**Computed lattice parameter a, formation energy and minimum direct gap of crystals with the rock-salt structure**

For 10 crystals with the rock-salt structure, the lattice parameter a, formation energy and minimum direct gap given below were calculated with PBE+D4 using CP2K.

| crystal | a (Å) | formation energy (eV/atom) | minimum direct gap (eV) |
|---|---|---|---|
| LiH | 3.99 | −0.49 | 3.14 |
| LiF | 4.05 | −3.01 | 8.89 |
| NaF | 4.70 | −2.75 | 6.08 |
| LiCl | 5.08 | −1.99 | 6.47 |
| SrO | 5.20 | −2.81 | 3.52 |
| AgCl | 5.54 | −0.53 | 3.01 |
| NaCl | 5.67 | −1.94 | 4.98 |
| AgBr | 5.74 | −0.50 | 2.59 |
| AgI | 6.06 | −0.45 | 2.49 |
| RbCl | 6.65 | −2.08 | 4.89 |

As the minimum direct gap increases, the formation energy tends to decrease. LiCl has a larger minimum direct gap than SrO (6.47 eV against 3.52 eV), yet its formation energy is higher, at −1.99 eV/atom against −2.81 eV/atom. Averaged over the 3 crystals that contain silver, the formation energy is −0.49 eV/atom, compared with −2.15 eV/atom for the remaining entries.